The table lists the effective electron mass and band gap of 7 crystals of space group R-3m, calculated with r2SCAN+rVV10 in VASP 6.6.1. Structures had been relaxed with PBEsol before these calculations. The formula, not the calculation, gives the mean atomic mass.

```
crystal   electron mass (mₑ)  mean atomic mass (u)  band gap (eV)
MgZnSe2                 0.24                    62            0.8
SiGe5N8                 0.38                    36            2.7
CaPbF4                  0.58                    54            4.9
YAlN2                   0.33                    36            1.1
Ba3Mn2O8                1.68                    50            1.6
ScAlN2                  0.38                    25            1.2
YGaN2                   0.42                    47            2.0
```

As a rule, the effective electron mass is larger where the band gap is larger. The tendency fails for SiGe5N8 compared with Ba3Mn2O8: band gap 2.7 eV against 1.6 eV, yet effective electron mass 0.38 mₑ against 1.68 mₑ, so its effective electron mass is smaller despite its larger band gap. The 4 crystals that contain nitrogen have a mean effective electron mass of 0.38 mₑ, the others one of 0.83 mₑ.